For 9 crystals of two elements, the formation energy, mean nearest-neighbour distance and density were calculated with PBEsol using SIESTA, and the results are given in the following table. The mean atomic mass given in the table was not a result of the calculations but followed from the chemical formula.

| crystal | formation energy (eV/atom) | mean nearest-neighbour distance (Å) | density (g/cm³) | mean atomic mass (u) |
|---|---|---|---|---|
| SnSb (CsCl type) | 0.07 | 3.27 | 7.417 | 120.2 |
| CaCd2 (P6/mmm) | -0.35 | 3.01 | 5.938 | 88.3 |
| ZrTe (NiAs type) | -0.91 | 2.92 | 7.705 | 109.4 |
| TaPt (Pmma) | -0.65 | 2.78 | 19.566 | 188.0 |
| YPt5 (P6/mmm) | -0.64 | 2.72 | 16.614 | 177.4 |
| SiGe (NiAs type) | 0.29 | 2.62 | 4.642 | 50.4 |
| Zn3P2 (Pn-3m) | 0.16 | 2.46 | 4.686 | 51.6 |
| Ni2Ge (P6_3/mmc) | -0.30 | 2.37 | 9.199 | 63.3 |
| CoP2 (Pa-3) | -0.42 | 2.23 | 5.135 | 40.3 |

A higher density was usually found in the crystals whose mean atomic mass was higher. Compared with Ni2Ge, SnSb had a higher mean atomic mass, 120.2 u against 63.3 u, and yet a lower density, 7.417 g/cm³ against 9.199 g/cm³, contrary to the tendency. Although the atoms of SnSb were heavier on average, SnSb was less dense than Ni2Ge. This was because each atom occupied more volume, 26.919 Å³ compared with 11.434 Å³. The density ranged from 4.642 g/cm³ for SiGe to 19.566 g/cm³ for TaPt.